**Computed maximum gap near the Fermi level, maximum shift of a host atom and maximum atomic spin moment for silicon vacancies**

I calculated the maximum gap near the Fermi level, maximum shift of a host atom and maximum atomic spin moment of 6 silicon vacancies with r2SCAN, running the unnamed code, and set out the values in the table below.

| crystal | crystal structure | defect | max. gap near the Fermi level (eV) | max. shift of a host atom (Å) | max. spin moment of an atom (μB) |
|---|---|---|---|---|---|
| ZrHfSi2O8 | C2/m | Si vacancy, cell of 35 atoms | 2.211 | 0.6 | 1.62 |
| MgSiO3 | R3c | Si vacancy, cell of 39 atoms | 5.792 | 0.3 | 0.50 |
| Si2GeSnO8 | Cmmm | Si vacancy, cell of 23 atoms | 3.207 | 0.3 | 0.57 |
| Si3N4 | P6_3/m | Si vacancy, cell of 41 atoms | 3.826 | 0.2 | 0.68 |
| SiC | R3m | Si vacancy (site 2 of 5), cell of 69 atoms | 0.785 | 0.2 | 0.39 |
| SiO2 | P6_322 | Si vacancy, cell of 35 atoms | 4.098 | 0.1 | 0.71 |

I have looked for a pattern linking maximum shift of a host atom and maximum gap near the Fermi level in these data and found none that is clear. The maximum shift of a host atom ranges from 0.1 Å for the Si vacancy in SiO2 to 0.6 Å for the Si vacancy in ZrHfSi2O8.